The table lists lattice parameter b and lattice parameter a for 11 crystals of space group Pmmm that contain iridium. All values were calculated at the r2SCAN level with the unnamed code.

| crystal | b (Å) | a (Å) |
|---|---|---|
| TiIrSi2 | 3.836 | 3.539 |
| PtIrWMo | 3.868 | 3.854 |
| Al4NiPtIrRu | 5.822 | 3.025 |
| Al4NiIr2Ru | 5.850 | 2.967 |
| AlIrWMo | 4.231 | 3.122 |
| Al5Ir | 3.795 | 2.869 |
| NiIrW2 | 3.873 | 2.722 |
| RhIrWMo | 3.888 | 3.877 |
| Al4CoNi2Ir | 5.771 | 2.899 |
| NiIr2RuSi8 | 5.680 | 3.897 |
| IrRuWMo | 3.904 | 3.856 |

The largest lattice parameter a in the table is that of NiIr2RuSi8 (3.897 Å), the smallest that of NiIrW2 (2.722 Å). Lattice parameter b and lattice parameter a show no clear relation in this table. For the 5 entries that contain aluminium, the mean lattice parameter a is 2.976 Å. It is 3.624 Å for all other entries.